# Computed formation energy, density and mean nearest-neighbour distance for a set of crystals that contain calcium

This memo collects calculated formation energy, density and mean nearest-neighbour distance for 10 crystals that contain calcium. The calculations were run with PBE in VASP. Unlike the other columns, the mean atomic mass comes from the formula alone, not from the calculations.

```
crystal             formation energy (eV/atom)  density (g/cm³)  mean atomic mass (u)  mean nearest-neighbour distance (Å)
Ca2LiMg (Heusler)                       -0.032             1.47                  27.9                                 3.44
CaAg3 (Cu3Au type)                      -0.147             7.09                  90.9                                 3.11
CaMgB8 (Pmn2_1)                         -0.215             2.66                  15.1                                 1.88
CaZrIn10Rh2 (Pmmm)                      -0.319             7.66                 106.1                                 2.89
CaGa4 (C2/m)                            -0.365             5.11                  63.8                                 2.69
CaZrTe3 (Pnma)                          -1.097             5.43                 102.8                                 2.95
CaTi4Se8 (R-3m)                         -1.279             4.51                  66.4                                 2.59
CaTi4S8 (R-3m)                          -1.495             2.93                  37.5                                 2.46
CaMg4PbS6O24 (P-3)                      -1.929             3.18                  25.6                                 1.60
Ca4SO3 (Pm-3m)                          -2.545             2.97                  30.0                                 2.56
```

In most cases, a larger mean nearest-neighbour distance goes together with a higher formation energy. One exception: CaZrTe3 has a larger mean nearest-neighbour distance than CaMgB8 (2.95 Å against 1.88 Å), while the formation energy of CaZrTe3 is lower (-1.097 eV/atom against -0.215 eV/atom). Of the crystals in the table, 3 contain sulfur. Their mean formation energy is -1.990 eV/atom, while the remaining crystals average -0.493 eV/atom. With PBE, the calculated volumes are usually slightly too large. The densities are therefore slightly lower than measured.